This section reports surface energy and mean nearest-neighbour distance of 19 films with (11-20) faces, computed with LDA in the unnamed code.

| crystal | crystal structure | film | surface energy (J/m²) | mean nearest-neighbour distance (Å) |
|---|---|---|---|---|
| NbN(11-20) | WC type | 11.7 Å | 3.395 | 2.147 |
| TaNbC2(11-20) | P-6m2 | 9.0 Å | 2.950 | 2.140 |
| YTaC2(11-20) | R-3m | 9.7 Å | 2.787 | 2.158 |
| LiNbO2(11-20) | P6_3/mmc | 4.3 Å | 2.653 | 1.914 |
| CoPt(11-20) | R-3m | 6.6 Å | 2.617 | 2.475 |
| BP(11-20) | wurtzite | 4.7 Å | 2.128 | 1.880 |
| Zr2SN2(11-20) | P6_3/mmc | 3.6 Å | 1.655 | 2.114 |
| InGaZnO4(11-20) | R3m | 4.9 Å | 1.432 | 1.912 |
| CaMn2AsP(11-20) | P3m1 | 3.7 Å | 1.429 | 2.350 |
| TaPbS2(11-20) | P6_3/mmc | 4.9 Å | 1.302 | 2.491 |
| SiGe2C(11-20) | R3m | 5.3 Å | 1.117 | 1.994 |
| Ga3AsP2(11-20) | P3m1 | 7.7 Å | 0.903 | 2.328 |
| Al2Ga2As3P(11-20) | R3m | 7.9 Å | 0.874 | 2.376 |
| NaYAsBr(11-20) | R3m | 8.2 Å | 0.778 | 2.745 |
| GaSb(11-20) | wurtzite | 8.5 Å | 0.570 | 2.596 |
| Ga2BiAs(11-20) | R3m | 6.3 Å | 0.558 | 2.502 |
| CdSnTe2(11-20) | R-3m | 6.5 Å | 0.521 | 2.882 |
| ZnCdTeSe(11-20) | R3m | 8.4 Å | 0.271 | 2.494 |
| Hg2AsI(11-20) | R3m | 4.4 Å | 0.157 | 2.570 |

The surface energy ranges from 0.157 J/m² for Hg2AsI(11-20) to 3.395 J/m² for NbN(11-20). Crystals with a higher surface energy tend to have a smaller mean nearest-neighbour distance, though not in every case.

The tendency does not hold for CoPt(11-20) compared with SiGe2C(11-20). With a higher surface energy (2.617 J/m², against 1.117 J/m² for SiGe2C(11-20)), CoPt(11-20) has a larger mean nearest-neighbour distance, 2.475 Å against 1.994 Å. A similar surface energy does not imply a similar mean nearest-neighbour distance: LiNbO2(11-20) and CoPt(11-20) have surface energies of 2.653 J/m² and 2.617 J/m², but mean nearest-neighbour distances of 1.914 Å and 2.475 Å.